The following table gives calculated work function and density of states near the Fermi level for 10 films that contain cobalt. The calculations used revPBE and were carried out in SIESTA. Keep in mind that the geometries come from an earlier relaxation with PBE.

| crystal | crystal structure | film | work function (eV) | DOS within 0.2 eV of the Fermi level (states/eV per atom) |
|---|---|---|---|---|
| CoRh(11-20) | WC type | 5.3 Å | 4.03 | 1.276 |
| CoAg(11-20) | R-3m | 5.4 Å | 3.77 | 1.192 |
| Ta2Co(101) | I4/mcm | 7.7 Å | 3.68 | 1.125 |
| CrFeCoSi(110) | F-43m | 4.0 Å | 4.36 | 1.029 |
| Fe7Co2C3(100) | – | 8 Å, Co at the surface | 3.72 | 0.866 |
| ZnCo(10-10) | P6/mmm | 11.3 Å | 4.12 | 0.811 |
| FeCo(110) | CsCl type | 8.0 Å | 4.42 | 0.618 |
| AlGa2Co3(110) | – | 12 Å, Al at the surface | 4.61 | 0.611 |
| CoNiSi2(001) | P2_1 | 13.4 Å | 4.50 | 0.496 |
| CoNiIrSi6(100) | I4mm | 7.7 Å | 4.62 | 0.331 |

The work function spans a range from 3.68 eV for Ta2Co(101) up to 4.62 eV for CoNiIrSi6(100). The table shows an inverse tendency between density of states near the Fermi level and work function. A higher density of states near the Fermi level mostly comes with a smaller work function. A counterexample: CoRh(11-20) (density of states near the Fermi level 1.276 states/eV per atom, work function 4.03 eV) and Ta2Co(101) (density of states near the Fermi level 1.125 states/eV per atom, work function 3.68 eV). The density of states near the Fermi level of CoRh(11-20) is higher, yet its work function is larger.